**Calculated lattice parameter a and formation energy of crystals of space group P4/mmm**

For 12 crystals of space group P4/mmm, we collect here the lattice parameter a and formation energy as calculated with HSE06 using the unnamed plane-wave code. The mean atomic mass is included for reference. It follows from the formula and is not an outcome of the calculations.

| crystal | mean atomic mass (u) | a (Å) | formation energy (eV/atom) |
|---|---|---|---|
| CeSnO4 | 54 | 3.70 | −2.408 |
| Ti2AlAuO6 | 42 | 3.80 | −1.893 |
| AlInIr6 | 162 | 3.88 | −0.169 |
| SrSc2TiO6 | 32 | 3.92 | −2.572 |
| SrSc2HfO6 | 45 | 3.92 | −2.959 |
| SrSc2ZrO6 | 36 | 3.93 | −2.981 |
| AlInPt6 | 164 | 3.94 | −0.679 |
| Ba2TiRuO6 | 52 | 3.97 | −2.531 |
| Ba2NbGaO6 | 53 | 4.01 | −2.718 |
| AlInAu6 | 165 | 4.13 | −0.162 |
| Ba3ZnP2O | 79 | 4.58 | −1.333 |
| BaTi2PbS6 | 63 | 4.77 | −1.329 |

The formation energy spans from −2.981 eV/atom for SrSc2ZrO6 up to −0.162 eV/atom for AlInAu6. Broadly, crystals with a higher formation energy also tend to have a higher mean atomic mass. Ti2AlAuO6 does not fit this tendency: its formation energy is higher than that of Ba2NbGaO6 (−1.893 eV/atom against −2.718 eV/atom), yet its mean atomic mass is lower (42 u against 53 u). The 3 crystals that contain indium have a mean formation energy of −0.337 eV/atom, compared with −2.303 eV/atom for the rest. When a single element is replaced by the next heavier member of its group, the formation energy does not change in one direction (SrSc2TiO6 −2.572 eV/atom, SrSc2ZrO6 −2.981 eV/atom, SrSc2HfO6 −2.959 eV/atom).